Calculated volume per atom and density for a set of crystals of two elements

Gathered in the table are 9 crystals of two elements, together with their volume per atom and density as calculated with GPAW 26.7.0 using BLYP+D3. The column of mean atomic masses derives from the formulas and not from the calculations.

```
crystal  structure  volume per atom (Å³)  density (g/cm³)  mean atomic mass (u)
CdSe      wurtzite                  28.7              5.5                  95.7
SnSe2    CdI2 type                  28.1              5.5                  92.2
ZrSe2    CdI2 type                  26.7              5.2                  83.1
TaS2      P6_3/mmc                  19.7              6.9                  81.7
GaP       wurtzite                  21.5              3.9                  50.3
ZnO       wurtzite                  12.3              5.5                  40.7
TiO2      P4_2/mnm                  10.7              4.1                  26.6
SiC         P6_3mc                  10.6              3.1                  20.0
MgB2        P6/mmm                   9.2              2.8                  15.3
```

- The data suggest that the mean atomic mass is generally higher in crystals whose density is higher.
- A counterexample is provided by TaS2, whose density is higher than that of CdSe (6.9 g/cm³ against 5.5 g/cm³) while its mean atomic mass is lower (81.7 u against 95.7 u).
- The heavier atoms of CdSe are more than offset by the larger space each occupies, 28.7 Å³ compared with 19.7 Å³ for TaS2, and this is why CdSe is the less dense of the two.
- Of the crystals in the table, TaS2 has the highest density, at 6.9 g/cm³, while MgB2 has the lowest, at 2.8 g/cm³.